### Worked example: substitution energy, distance to the site's neighbours and change in volume per atom of tin-doped crystals that contain tellurium

Using the unnamed code with r2SCAN+rVV10, substitution energy, distance to the site's neighbours and change in volume per atom were computed for 9 tin-doped crystals that contain tellurium, and these values make up the table below.

| crystal | crystal structure | defect | substitution energy (eV) | mean distance to neighbours (Å) | change in volume (%) |
|---|---|---|---|---|---|
| SiBi4Te7 | P-3m1 | Sn-doped, cell of 48 atoms | 0.15 | 3.130 | −0.81 |
| HgTe | zinc blende | Sn-doped, cell of 32 atoms | 0.75 | 3.029 | 1.76 |
| WTe2 | P6_3/mmc | Sn-doped, cell of 24 atoms | 2.39 | 2.893 | −0.54 |
| Bi4Sb2Te8S | C2/m | Sn-doped, cell of 30 atoms | 0.28 | 3.056 | −1.12 |
| SbTe | P-3m1 | Sn-doped, cell of 48 atoms | −0.43 | 3.113 | −0.58 |
| Ge2Sb4Te7Se | Cm | Sn-doped, cell of 28 atoms | −0.34 | 3.072 | −0.69 |
| ScGeSbTe4 | R3m | Sn-doped, cell of 28 atoms | −0.72 | 3.125 | −0.17 |
| BiSbTe2Se | P1 | Sn-doped, cell of 30 atoms | 0.24 | 2.986 | −1.23 |
| Zn2AlCuTe4 | I-42m | Sn-doped, cell of 40 atoms | 1.71 | 2.899 | 1.69 |

Reading down the column, Sn-doped WTe2 has the highest substitution energy, 2.39 eV, and Sn-doped ScGeSbTe4 the lowest, −0.72 eV. If the rows are compared pairwise, the one with the larger distance to the site's neighbours usually has the lower substitution energy. Against the tendency, Sn-doped SiBi4Te7 combines a larger distance to the site's neighbours than Sn-doped SbTe (3.130 Å against 3.113 Å) with a substitution energy that is higher (0.15 eV against −0.43 eV). Among the crystals, 5 contain antimony. Their mean substitution energy is −0.19 eV, while that of the others is 1.25 eV. Here the defects carry no charge, and the energies assume atoms are exchanged with the pure elements.